**Notes on crystals of space group C2/m: band gap and maximum atomic spin moment**

Here are 8 crystals of space group C2/m. For each one we give the band gap and maximum atomic spin moment, calculated with rSCAN in VASP 6.6.1. The geometry of each crystal was relaxed earlier, using PBE.

| crystal | band gap (eV) | max. spin moment of an atom (μB) |
|---|---|---|
| V2Cu2O7 | 1.292 | 0.61 |
| CuSnO3 | 0.000 | 0.63 |
| Ta2Cu2O7 | 1.714 | 0.66 |
| CoTc | 0.000 | 1.14 |
| V2NiSnO8 | 2.205 | 1.65 |
| FeNi | 0.000 | 2.91 |
| Li2NbMn3O8 | 0.264 | 3.69 |
| Li2Mn3SbO8 | 0.258 | 3.72 |

Sort the crystals by the maximum atomic spin moment, and the band gap shows no clear pattern. Li2Mn3SbO8 has the largest maximum atomic spin moment in the table, at 3.72 μB. V2Cu2O7 has the smallest maximum atomic spin moment, at 0.61 μB.